## Crystals of four elements, calculated band gap and formation energy

The band gap and formation energy given here for 8 crystals of four elements come from TM calculations in VASP. Mean atomic masses follow from the formulas, not from the calculations.

```
crystal	structure	band gap (eV)	formation energy (eV/atom)	mean atomic mass (u)
RhIrWMo	Pmmm	0.0	-0.2341	143.73
Ta2WMoC4	Pmm2	0.0	-0.2469	86.22
AlCd2CuSe4	I-4	0.7	-0.5258	78.90
Ta2WMoP4	Pmm2	0.0	-0.7881	95.70
AlIrWMo	Pmmm	0.0	-0.2455	124.75
AlSiCN	P3m1	3.3	-0.8581	20.27
Sr2AgSbO6	I4/m	0.8	-1.8942	50.09
La2MgGeO6	R-3	4.4	-3.0340	47.07
```

The formation energy mostly follows the mean atomic mass, being higher in crystals whose mean atomic mass is higher. The tendency fails for Ta2WMoP4 compared with Ta2WMoC4: mean atomic mass 95.70 u against 86.22 u, yet formation energy -0.7881 eV/atom against -0.2469 eV/atom, so its formation energy is lower despite its higher mean atomic mass.

Of these crystals, RhIrWMo has the highest formation energy, at -0.2341 eV/atom, and La2MgGeO6 the lowest formation energy, at -3.0340 eV/atom. Of the crystals, 4 contain molybdenum. Their mean formation energy is -0.3786 eV/atom, against -1.5780 eV/atom for the rest.